Calculated mean nearest-neighbour distance, energy above the bulk and electron affinity for sheets that contain molybdenum

This table covers 14 sheets that contain molybdenum. It shows mean nearest-neighbour distance, energy above the bulk and electron affinity. Each value is a PBE+D3(BJ) result from the unnamed code.

```
crystal             form  mean nearest-neighbour distance (Å)  energy above the bulk (J/m²)  electron affinity (eV)
MoSe2           4 layers                               2.5271                           0.6                   4.072
MoSeS       single layer                               2.4421                           0.5                   3.961
WMoSe2S2        5 layers                               2.4443                           0.6                   4.119
MoS2            4 layers                               2.4003                           0.6                   4.346
W2MoS6      single layer                               2.4060                           0.5                   3.938
W4MoS10     single layer                               2.4079                           0.5                   3.884
WMo2S6      single layer                               2.4047                           0.5                   4.136
NbReMoS6    single layer                               2.4015                           0.5                   4.415
WMoTe4      single layer                               2.7402                           0.6                   3.579
Re2WMo2S10  single layer                               2.3834                           0.5                   4.351
WMoO4           2 layers                               2.0304                           0.5                   5.352
WMoSe4      single layer                               2.5322                           0.6                   3.648
CdMoTeO6        2 layers                               1.8744                           0.5                   4.901
WMoS4       single layer                               2.4049                           0.5                   4.019
```

At the top of the range is WMoO4, with the largest electron affinity: 5.352 eV. At the bottom is WMoTe4, with 3.579 eV. Electron affinity and mean nearest-neighbour distance tend to move in opposite directions. Where the electron affinity is larger, the mean nearest-neighbour distance is mostly smaller. Take MoSe2 and W2MoS6. MoSe2 has the larger electron affinity, 4.072 eV against 3.938 eV. But its mean nearest-neighbour distance is larger, 2.5271 Å against 2.4060 Å.